### Poisson's ratio, shear modulus and maximum zone-centre phonon frequency without LO shift of crystals of space group C2/m

Here are 13 crystals of space group C2/m. Their Poisson's ratio, shear modulus and maximum zone-centre phonon frequency without LO shift were calculated with EAM in LAMMPS.

```
crystal,Poisson's ratio,shear modulus (GPa),"max. phonon at Γ, no LO shift (cm⁻¹)"
AgAuPt2,0.40,46.21,188.83
CoCuAg2,0.36,42.75,225.37
CoPd5,0.37,58.09,228.45
Ag3Mo5,0.33,71.57,240.94
Ta2WMo2,0.31,103.69,241.28
CoW7,0.28,136.30,243.24
CoCu2Ag,0.39,29.60,248.75
Fe3Pd,0.36,44.57,255.10
Co5Pd2,0.36,54.41,281.46
CoCu2,0.31,57.87,293.26
CoNi4,0.30,80.82,303.35
FeCo3,0.36,51.53,306.66
Fe5Co2,0.32,73.85,309.84
```

Where the Poisson's ratio is higher, the shear modulus is mostly lower. CoPd5 and CoCuAg2 go against this: CoPd5 has the higher Poisson's ratio (0.37 vs 0.36), yet its shear modulus is higher (58.09 GPa vs 42.75 GPa). Mean Poisson's ratio: 0.37 for the 4 crystals that contain silver, 0.33 for the others.